Using the unnamed code at the PBE level, we obtain the change in volume per atom, density of states near the Fermi level and substitution energy of 9 point defects in crystals that contain barium, listed in the table.

```
crystal,crystal structure,defect,change in volume (%),DOS within 0.4 eV of the Fermi level (states/eV per atom),substitution energy (eV)
Ba3Ti2TaO9,P-3m1,"As-doped, cell of 30 atoms",6.1,0.166,6.917
BaSrSi4,P-3m1,"Bi-doped, cell of 24 atoms",3.9,0.278,0.745
BaZnCuAs2,I-4m2,"Hf-doped, cell of 25 atoms",2.1,0.303,1.557
BaSrRu2O6,Amm2,"N-doped, cell of 30 atoms",0.3,0.524,2.086
BaSrPd4As4,C2/m,"Zn-doped, cell of 30 atoms",0.2,0.492,0.452
BaCaSb4,Pm,"Cd-doped, cell of 24 atoms",-0.3,0.315,0.160
BaSr,CsCl type,"Eu-doped, cell of 32 atoms",-1.2,1.619,0.123
Ba2YCu3O8,P4/mmm,"Eu-doped, cell of 28 atoms",-1.2,0.549,-1.444
BaPd2As2,I4/mmm,"Y-doped, cell of 25 atoms",-2.9,0.448,-0.074
```

Sorting by substitution energy, we find that the change in volume per atom mostly rises along with it. A case that does not fit is the comparison of N-doped BaSrRu2O6 (substitution energy 2.086 eV, change in volume per atom 0.3 %) with Bi-doped BaSrSi4 (substitution energy 0.745 eV, change in volume per atom 3.9 %), where the higher substitution energy is accompanied by a smaller change in volume per atom. The protocol considers neutral defects only and references their energies to the pure elements for the exchanged atoms.